**Computed density and volume per atom for crystals that contain indium**

The table lists density and volume per atom for 11 crystals that contain indium. We compute all values with LDA in SIESTA 5.4.2.

```
crystal               density (g/cm³)  volume per atom (Å³)
GaInTeSe (P-3m1)                5.599                  29.0
InCuO2 (R-3m)                   6.574                  13.3
GaInSbAs (Pmm2)                 5.644                  28.0
InCdAsS (R3m)                   5.336                  26.0
Sc2InN3 (C2/c)                  5.976                  11.4
InAgPBr (I2_12_12_1)            5.184                  26.7
In4BSb3As2 (R3m)                5.793                  28.2
InSe (P-6m2)                    5.700                  28.2
InBSbN (Cm)                     6.203                  17.5
InTe (C2/m)                     6.845                  29.4
In2CuAu (P-3m1)                10.532                  19.3
```

We find no clear link between the volume per atom and the density for these crystals. The density follows from two numbers: the mean atomic mass and the volume per atom. Dividing the first, in u, by the second, in Å³, and multiplying by 1.6605 gives g/cm³. InTe has the largest volume per atom in the table, at 29.4 Å³, and Sc2InN3 the smallest, at 11.4 Å³. With LDA, volumes are usually a little smaller than measured, so densities are a little too high.